Lattice parameter a and density of crystals of space group P2 that contain oxygen

This record gives calculated lattice parameter a and density for 17 crystals of space group P2 that contain oxygen. The calculations were run in SevenNet with SevenNet-l3i5. The mean atomic mass column was taken from the formula, not from the calculations.

```
crystal     a (Å)  density (g/cm³)  mean atomic mass (u)
LaLuTa2O8    5.20            8.373                 66.98
Hf3SnO8      4.90            8.705                 65.18
LuYTa2O8     5.10            8.247                 62.81
Lu2TaNbO8    5.08            8.576                 62.65
LaYTaNbO8    5.25            6.509                 52.47
HfTiVWO8     5.57            6.286                 49.09
HfGe2SnO8    4.62            7.183                 47.54
ZrHfTiNbO8   5.63            5.464                 44.87
Co2WMoO8     4.74            6.375                 43.80
HfSiGeO6     5.35            3.776                 41.69
Sc2TaNbO8    4.85            5.652                 40.98
Ge3SnO8      4.50            6.290                 38.72
ZrSiGeO6     5.35            2.837                 31.99
Si3SnO8      4.31            5.130                 27.58
TiSiGeO6     5.32            2.650                 27.18
Li6SbAsO8    5.06            4.089                 22.89
TiSiCO6      4.78            2.509                 20.44
```

Across these crystals, the lattice parameter a gave no useful indication of the mean atomic mass.